Each row holds one of 9 point defects in crystals that contain nitrogen. The columns give maximum atomic spin moment and gap between filled and empty levels. The values come from calculations with PBE in GPAW 26.7.0. The crystal structures had been relaxed beforehand with PBEsol.

```
crystal    crystal structure                                      defect  max. spin moment of an atom (μB)  gap between filled and empty levels (eV)
BN                         –            O-doped, sheet, cell of 32 atoms                               0.0                                      0.00
Al3GaB2N6                 Cm                  Sn-doped, cell of 36 atoms                               0.1                                      0.05
ScAl2GaN4               P3m1                  Zn-doped, cell of 32 atoms                               0.1                                      0.00
Ga3AlN4                   Pm                  Pb-doped, cell of 32 atoms                               0.1                                      0.00
Si3Ge3N8                R-3m  Ge vacancy (4-fold site), cell of 27 atoms                               0.2                                      0.00
AlGa2N3                I-4m2                Al vacancy, cell of 29 atoms                               0.2                                      0.49
AlGa5N6                   Cm  Ga vacancy (site 2 of 5), cell of 35 atoms                               0.2                                      0.21
GaAlN2                    Cm  Ga vacancy (site 1 of 3), cell of 35 atoms                               0.2                                      0.20
Si3N4                 P6_3/m                                     6.25% C                               0.2                                      0.37
```

In most pairs of crystals, the one with the larger gap between filled and empty levels also has the larger maximum atomic spin moment. Compare Sn-doped Al3GaB2N6 with the Ge vacancy in Si3Ge3N8. The gap between filled and empty levels of Sn-doped Al3GaB2N6 is larger: 0.05 eV against 0.00 eV. The maximum atomic spin moment of Sn-doped Al3GaB2N6 is smaller: 0.1 μB against 0.2 μB.